Calculations with DD-RSH-CAM in VASP supplied the band gaps of the 6 crystals that contain arsenic shown in the table. The crystal structures were relaxed beforehand with PBEsol. Mean atomic masses in the table follow from the formulas and are not outputs of the calculations.

```
crystal       structure  band gap (eV)  mean atomic mass (u)
Al3BiAs2           Imm2            1.2                    73
Al3SbAs2           Imm2            1.7                    59
B4AsP3            I-42m            1.9                    26
AlGaAsP            Pmm2            1.9                    51
ZnAlAsS             R3m            2.4                    50
Zn3Al3As2PS3         Cm            2.8                    46
```

The band gap ranges from 1.2 eV for Al3BiAs2 to 2.8 eV for Zn3Al3As2PS3. As the mean atomic mass increases, the band gap tends to decrease. One departure from the trend concerns ZnAlAsS and B4AsP3. The mean atomic mass is 50 u for ZnAlAsS and 26 u for B4AsP3, while the band gap is 2.4 eV and 1.9 eV respectively, so the band gap of ZnAlAsS is larger.